The table lists 8 crystals of space group P-3m1 that contain oxygen with their density, effective electron mass and band gap, calculated with AM05 in VASP 6.6.1.

```
crystal,density (g/cm³),electron mass (mₑ),band gap (eV)
Ba2SrCaNb2O9,5.23,0.917,2.890
BaSrCa2Nb2O9,4.44,0.909,3.091
SrCa3Nb2O9,3.91,0.880,3.011
ScAlCu2O4,4.83,0.603,1.919
AlGaCu2O4,5.72,0.545,1.405
AlInCu2O4,5.86,0.536,0.724
ScGaCu2O4,5.36,0.474,1.084
GaInCu2O4,6.32,0.464,0.494
```

Among these crystals, SrCa3Nb2O9 has the lowest density, 3.91 g/cm³, while that of GaInCu2O4 is highest, 6.32 g/cm³. Crystals with a higher density mostly have a smaller band gap. The tendency does not hold for Ba2SrCaNb2O9 and ScAlCu2O4. Although Ba2SrCaNb2O9 has the higher density, 5.23 g/cm³ compared with 4.83 g/cm³, its band gap of 2.890 eV is larger than the 1.919 eV of ScAlCu2O4. Of the crystals listed, 3 contain niobium. Their mean density is 4.53 g/cm³, compared with 5.62 g/cm³ for the others.